## Survey of density of states near the Fermi level and maximum shift of a host atom across thorium interstitials

The density of states near the Fermi level and maximum shift of a host atom tabulated here were calculated for 6 thorium interstitials. The calculations used r2SCAN and were run in the unnamed code.

| crystal | crystal structure | defect | DOS within 0.4 eV of the Fermi level (states/eV per atom) | max. shift of a host atom (Å) |
|---|---|---|---|---|
| Th3Na | Cu3Au type | Th interstitial, cell of 33 atoms | 1.316 | 3.8 |
| Th3Al2 | P4/mbm | Th interstitial, cell of 31 atoms | 0.965 | 3.3 |
| ThRhSi3 | I4mm | Th interstitial, cell of 26 atoms | 0.367 | 1.6 |
| ThAl2 | P6/mmm | Th interstitial, cell of 37 atoms | 0.556 | 0.9 |
| ThRh3 | Cu3Au type | Th interstitial, cell of 33 atoms | 0.911 | 0.6 |
| Th2SbN2 | I4/mmm | Th interstitial, −2% biaxial strain in the (001) plane, cell of 26 atoms | 0.210 | 0.6 |

Crystals with a higher density of states near the Fermi level tend, on the whole, to have a larger maximum shift of a host atom as well. An exception is the Th interstitial in ThRh3 compared with the Th interstitial in ThRhSi3: although the density of states near the Fermi level of the Th interstitial in ThRh3 is higher (0.911 states/eV per atom against 0.367 states/eV per atom), its maximum shift of a host atom is smaller (0.6 Å against 1.6 Å).